Collected here are the band gap and maximum zone-centre phonon frequency without LO shift of 8 crystals of four elements. None of the values is taken from experiment, since each was obtained in an r2SCAN calculation with VASP 6.6.1.

| crystal | structure | band gap (eV) | max. phonon at Γ, no LO shift (cm⁻¹) |
|---|---|---|---|
| Al2Ga2Sb3P | Pm | 0.000 | 400.6 |
| CsSn2AsBr2 | P-6m2 | 0.000 | 157.3 |
| TiInFeCo | F-43m | 0.000 | 258.4 |
| SnPbSeS | Pmm2 | 0.000 | 175.5 |
| Ca2Sc2As2C | P-6m2 | 0.177 | 388.3 |
| HgPbTeS | P3m1 | 0.262 | 185.8 |
| ScAlIn2N4 | P3m1 | 1.336 | 744.6 |
| KAs4ClO6 | P6/mmm | 3.922 | 823.5 |

As a rule, though not without exceptions, the crystals with a higher maximum zone-centre phonon frequency without LO shift are also those with a larger band gap. Not all crystals follow the trend, as Al2Ga2Sb3P and HgPbTeS show. The maximum zone-centre phonon frequency without LO shift is higher for Al2Ga2Sb3P (400.6 cm⁻¹ versus 185.8 cm⁻¹), but the band gap of Al2Ga2Sb3P, 0.000 eV, is smaller than that of HgPbTeS, 0.262 eV.